**Screening crystals of space group Imm2 by band gaps**

The table below lists the band gaps of 6 crystals of space group Imm2, calculated with SCAN in VASP. The structures were not relaxed with the method used for these calculations. They come from an earlier relaxation with PBE+D3(BJ). Keep in mind that the mean atomic mass is taken from the formula and is not an output of the calculations.

```
crystal,mean atomic mass (u),band gap (eV)
AlB7N8,13.4,2.5
AlB7As8,43.9,0.0
Nb3WS8,59.9,0.0
WMo3S8,60.7,0.9
MoSeS,69.0,0.8
NbSbI4Cl4,86.4,0.3
```

Set against the band gap, the mean atomic mass of these crystals shows no evident trend.